**Crystals of space group P6/mmm: elastic constant C11, elastic constant C33 and Drude plasma energy**

The table below gives the elastic constant C11, elastic constant C33 and Drude plasma energy of 12 crystals of space group P6/mmm. I calculated all values with PBEsol in VASP.

<table>
<tr><th>crystal</th><th>C11 (GPa)</th><th>C33 (GPa)</th><th>Drude plasma energy (eV)</th></tr>
<tr><td>TiB2</td><td>676.00</td><td>473.79</td><td>3.6</td></tr>
<tr><td>ZrB2</td><td>585.82</td><td>453.67</td><td>4.4</td></tr>
<tr><td>HfB2</td><td>626.77</td><td>478.16</td><td>4.8</td></tr>
<tr><td>YZn5</td><td>157.73</td><td>185.92</td><td>5.1</td></tr>
<tr><td>SrGa2Ir3</td><td>258.49</td><td>299.15</td><td>5.5</td></tr>
<tr><td>Na2Tl</td><td>28.89</td><td>52.19</td><td>5.6</td></tr>
<tr><td>SrGa2Pt3</td><td>229.07</td><td>278.52</td><td>5.6</td></tr>
<tr><td>CaZn5</td><td>120.49</td><td>176.49</td><td>6.2</td></tr>
<tr><td>ScP2</td><td>134.49</td><td>163.17</td><td>7.6</td></tr>
<tr><td>YC2</td><td>314.37</td><td>379.29</td><td>7.8</td></tr>
<tr><td>CrP2</td><td>111.96</td><td>117.04</td><td>7.8</td></tr>
<tr><td>MgCu2</td><td>183.76</td><td>124.28</td><td>8.6</td></tr>
</table>

The table shows a general trend of lower Drude plasma energies in crystals with higher elastic constants C33. YC2 does not fit this tendency: its elastic constant C33 is higher than that of Na2Tl (379.29 GPa against 52.19 GPa), yet its Drude plasma energy is higher (7.8 eV against 5.6 eV). The 3 crystals that contain boron have a mean Drude plasma energy of 4.3 eV, and the others one of 6.6 eV.